Here are the calculated density, mean nearest-neighbour distance and band gap of 9 crystals of space group Imm2. Method: LDA, run in GPAW.

```json
[
  {"crystal": "Sc2GeTe3S", "density (g/cm³)": 5.39, "mean nearest-neighbour distance (Å)": 2.71, "band gap (eV)": 0.000},
  {"crystal": "Mg3Te2Se", "density (g/cm³)": 3.79, "mean nearest-neighbour distance (Å)": 2.62, "band gap (eV)": 2.089},
  {"crystal": "MgZn2Te3", "density (g/cm³)": 5.22, "mean nearest-neighbour distance (Å)": 2.61, "band gap (eV)": 1.581},
  {"crystal": "In3SbAsP", "density (g/cm³)": 5.62, "mean nearest-neighbour distance (Å)": 2.61, "band gap (eV)": 0.000},
  {"crystal": "SiSn", "density (g/cm³)": 4.68, "mean nearest-neighbour distance (Å)": 2.52, "band gap (eV)": 0.000},
  {"crystal": "Al3SbAsP", "density (g/cm³)": 3.65, "mean nearest-neighbour distance (Å)": 2.45, "band gap (eV)": 1.006},
  {"crystal": "Ga3SbAsP", "density (g/cm³)": 5.21, "mean nearest-neighbour distance (Å)": 2.44, "band gap (eV)": 0.328},
  {"crystal": "SiGe", "density (g/cm³)": 3.99, "mean nearest-neighbour distance (Å)": 2.37, "band gap (eV)": 0.351},
  {"crystal": "SrCuPbO3", "density (g/cm³)": 8.02, "mean nearest-neighbour distance (Å)": 2.11, "band gap (eV)": 0.000}
]
```

Going down the group gives a steady fall in band gap: Al3SbAsP 1.006 eV, Ga3SbAsP 0.328 eV, In3SbAsP 0.000 eV. Where the band gap is larger, the density is usually lower. Not all crystals follow this. MgZn2Te3 has a larger band gap than SiSn, 1.581 eV against 0.000 eV. Its density, 5.22 g/cm³, is still higher than the 4.68 g/cm³ of SiSn. Of the crystals, 3 contain tellurium. Their mean band gap is 1.223 eV, against 0.281 eV for the others.